Hydrogen interstitials: calculated maximum shift of a host atom, density of states near the Fermi level and defect formation energy

Calculations with r2SCAN in the unnamed plane-wave code supply the maximum shift of a host atom, density of states near the Fermi level and defect formation energy of 12 hydrogen interstitials, and the table collects the results.

```
crystal    crystal structure                                                                    defect  max. shift of a host atom (Å)  DOS within 0.4 eV of the Fermi level (states/eV per atom)  defect formation energy (eV)
Si2Ge7Sn5                R3m                                          H interstitial, cell of 43 atoms                           1.82                                                       0.13                          1.86
SrCd2Sb2               P-3m1                                          H interstitial, cell of 46 atoms                           0.36                                                       0.09                          1.38
CoTe2                   Pnnm                                          H interstitial, cell of 25 atoms                           0.23                                                       0.74                          1.11
Mo3B2                 P4/mbm                                          H interstitial, cell of 31 atoms                           0.08                                                       0.48                          1.00
AlP                NiAs type                                          H interstitial, cell of 49 atoms                           0.21                                                       0.09                          0.91
WMo                     Cmmm                                          H interstitial, cell of 33 atoms                           0.07                                                       0.52                          0.71
NiBi               NiAs type                                          H interstitial, cell of 33 atoms                           0.18                                                       0.59                          0.54
Nb2Cr2CN              P2_1/m                                          H interstitial, cell of 25 atoms                           0.08                                                       0.40                          0.12
Ti5Ir6Mo                  Pm                                          H interstitial, cell of 25 atoms                           0.09                                                       0.57                          0.02
NbO                    Pm-3m                                          H interstitial, cell of 25 atoms                           0.01                                                       0.34                         −0.28
Nb                       bcc                                          H interstitial, cell of 33 atoms                           0.07                                                       1.26                         −0.51
Nb2C               CdI2 type  H interstitial, −1% biaxial strain in the (0001) plane, cell of 28 atoms                           0.03                                                       0.36                         −0.57
```

The H interstitial in Si2Ge7Sn5 stands out with a maximum shift of a host atom of 1.82 Å, the largest in the table, while the maximum shift of a host atom of the H interstitial in NbO, at 0.01 Å, is the smallest. A general trend links the two properties, in that a larger maximum shift of a host atom usually comes with a higher defect formation energy. A counterexample is provided by the H interstitial in Ti5Ir6Mo, whose maximum shift of a host atom of 0.09 Å is larger than the 0.07 Å of the H interstitial in WMo, while its defect formation energy (0.02 eV) is nevertheless lower than the 0.71 eV of the H interstitial in WMo.

Each defect here is neutral, and its energy is calculated for atoms exchanged with the pure elements.